Each of the 11 crystals of space group P3m1 in the table was calculated with GFN1-xTB in tblite, and the rows give the resulting maximum zone-centre phonon frequency without LO shift and elastic constant C13.

```
crystal	max. phonon at Γ, no LO shift (cm⁻¹)	C13 (GPa)
GaInAsP	319.8	39
In4As3P	335.4	39
GaIn2P3	356.4	46
NbMo3Se4S4	368.0	11
Al2InAsP4	379.9	33
Al3In3AsP5	390.8	41
Al6As5P	420.4	41
Si7Ge5	425.0	40
Si4GeSn	426.9	45
Si5PbC6	881.2	78
B3SbAs2N2	929.8	50
```

No crystal here exceeds Si5PbC6 in elastic constant C13, which reaches 78 GPa, and none falls below NbMo3Se4S4, which comes to 11 GPa. As a rule, where the maximum zone-centre phonon frequency without LO shift is higher, the elastic constant C13 is higher too. The tendency does not hold for Si7Ge5 compared with GaIn2P3. With 425.0 cm⁻¹ its maximum zone-centre phonon frequency without LO shift is higher than the 356.4 cm⁻¹ of GaIn2P3, while its elastic constant C13 of 40 GPa is lower than 46 GPa. Likewise, the maximum zone-centre phonon frequency without LO shift of NbMo3Se4S4 is higher than that of GaInAsP, with 368.0 cm⁻¹ against 319.8 cm⁻¹, while the elastic constant C13 of NbMo3Se4S4 is lower, at 11 GPa against 39 GPa. A mean elastic constant C13 of 54 GPa is found for the 3 crystals that contain silicon, compared with 38 GPa for all others.